### Calculated lattice parameter a, band gap and density of crystals of space group P3m1

For 6 crystals of space group P3m1, the lattice parameter a, band gap and density listed here were calculated with PBE+D2, using Quantum ESPRESSO. As for the mean atomic mass, it follows from the formula and involves no calculation.

| crystal | a (Å) | band gap (eV) | density (g/cm³) | mean atomic mass (u) |
|---|---|---|---|---|
| ZnSiN2 | 3.053 | 0.73 | 4.8 | 30.37 |
| Al3As2N | 3.698 | 0.00 | 3.7 | 40.80 |
| Al3As2P | 3.944 | 1.33 | 3.3 | 43.63 |
| Al4TeSe2S | 3.771 | 0.74 | 3.5 | 53.19 |
| Al3SbAs2 | 4.104 | 0.73 | 4.0 | 58.76 |
| ZrCdSeC | 3.944 | 0.80 | 5.5 | 73.65 |

- Crystals with a larger lattice parameter a mostly have a higher mean atomic mass as well.
- One exception is Al3As2P: its lattice parameter a is larger than that of Al4TeSe2S (3.944 Å against 3.771 Å), yet its mean atomic mass, 43.63 u, is lower than that of Al4TeSe2S, 53.19 u.
- Splitting the table, the 3 crystals that contain arsenic average 3.915 Å in lattice parameter a, and the rest 3.589 Å.
- Across the table, the lattice parameter a is largest for Al3SbAs2 (4.104 Å) and smallest for ZnSiN2 (3.053 Å).

As a rule, PBE+D2 gives band gaps that are smaller than measured ones.